Minimum direct gap and mean nearest-neighbour distance of films with (100) faces that contain tellurium

For 6 films with (100) faces that contain tellurium, the minimum direct gap and mean nearest-neighbour distance were calculated at the PBEsol level using CP2K. The results are collected in the following table.

| crystal | crystal structure | film | minimum direct gap (eV) | mean nearest-neighbour distance (Å) |
|---|---|---|---|---|
| GePbTe2(100) | – | 12 Å, Pb at the surface | 0.49 | 3.014 |
| SnPbTeS(100) | Pmmn | 8.7 Å | 0.43 | 2.778 |
| Pb4TeSe2S(100) | C2/m | 14.2 Å | 1.01 | 2.881 |
| InTlTe2(100) | I4/mcm | 12.6 Å | 0.68 | 3.009 |
| GeTe(100) | – | 12 Å, Ge at the surface | 0.42 | 2.797 |
| Sc2GeTe4(100) | I-4m2 | 5.9 Å | 1.11 | 2.777 |

At one end of the minimum direct gap range stands Sc2GeTe4(100) with 1.11 eV. At the other end stands GeTe(100) with 0.42 eV. Knowing the mean nearest-neighbour distance of a crystal in this table says little about its minimum direct gap.